**Crystals that contain oxygen: density and elastic constant C11**

Listed here are 11 crystals that contain oxygen with their density and elastic constant C11, calculated with SevenNet-0 in SevenNet 0.13.0.

| crystal | density (g/cm³) | C11 (GPa) |
|---|---|---|
| SrCaCo2O4 (I4/mmm) | 4.90 | 220.2 |
| LiAgO (I4/mmm) | 5.21 | 83.0 |
| Zn2CuO3 (P3m1) | 5.51 | 170.7 |
| BaSrTiNbO6 (P4/mmm) | 5.72 | 283.4 |
| NaLaSn2O6 (P4/mmm) | 6.03 | 247.2 |
| Ba2ZrRuO6 (P4/mmm) | 6.45 | 255.0 |
| Cu3AgO2 (R-3m) | 6.52 | 93.8 |
| SnO2 (rutile) | 6.62 | 206.8 |
| Ag3SbO4 (P-43n) | 6.66 | 93.5 |
| Ca2Ir3O8 (R-3m) | 7.50 | 189.6 |
| FeSnBi2O6 (R3) | 8.18 | 152.9 |

Across the table, the elastic constant C11 does not predict the density in any clear way. The mean density is 6.94 g/cm³ over the 3 crystals that contain tin and 6.06 g/cm³ over the remaining ones.